# Crystals of space group P4mm: calculated shear modulus and elastic constant C12

The table below lists the shear modulus and elastic constant C12 of 14 crystals of space group P4mm, which I calculated with PET-OMAD-S in UPET 0.3.1.

<table>
<tr><th>crystal</th><th>shear modulus (GPa)</th><th>C12 (GPa)</th></tr>
<tr><td>Ta2CuRu</td><td>73.9</td><td>214.7</td></tr>
<tr><td>Hf3TiC2N2</td><td>167.8</td><td>176.1</td></tr>
<tr><td>MgZrOs2C4</td><td>57.9</td><td>154.5</td></tr>
<tr><td>Ti2CuAu</td><td>66.7</td><td>129.6</td></tr>
<tr><td>Hf2Zn3Rh3</td><td>63.1</td><td>118.3</td></tr>
<tr><td>Ti2Ge2SeS</td><td>70.2</td><td>93.9</td></tr>
<tr><td>NaTi2PC</td><td>20.2</td><td>73.2</td></tr>
<tr><td>Hf2Si2PI</td><td>44.2</td><td>65.9</td></tr>
<tr><td>BaTiAg2Sb4</td><td>17.7</td><td>56.4</td></tr>
<tr><td>Li2PbAsP</td><td>9.9</td><td>43.5</td></tr>
<tr><td>CsKIBr</td><td>5.8</td><td>12.7</td></tr>
<tr><td>KNaMg2As2</td><td>16.5</td><td>8.6</td></tr>
<tr><td>Na2Zn2SiSe</td><td>11.7</td><td>8.2</td></tr>
<tr><td>CaSc2Sn2</td><td>10.6</td><td>6.3</td></tr>
</table>

Ta2CuRu had the highest elastic constant C12 in the table (214.7 GPa), and CaSc2Sn2 had the lowest elastic constant C12 (6.3 GPa). There was a general tendency for a higher shear modulus to go with a higher elastic constant C12. One exception was Ti2Ge2SeS: its shear modulus was higher than that of MgZrOs2C4 (70.2 GPa against 57.9 GPa), yet its elastic constant C12 was lower (93.9 GPa against 154.5 GPa). For the 3 crystals that contain sodium, the elastic constant C12 averaged 30.0 GPa, compared with 97.4 GPa for the remaining ones.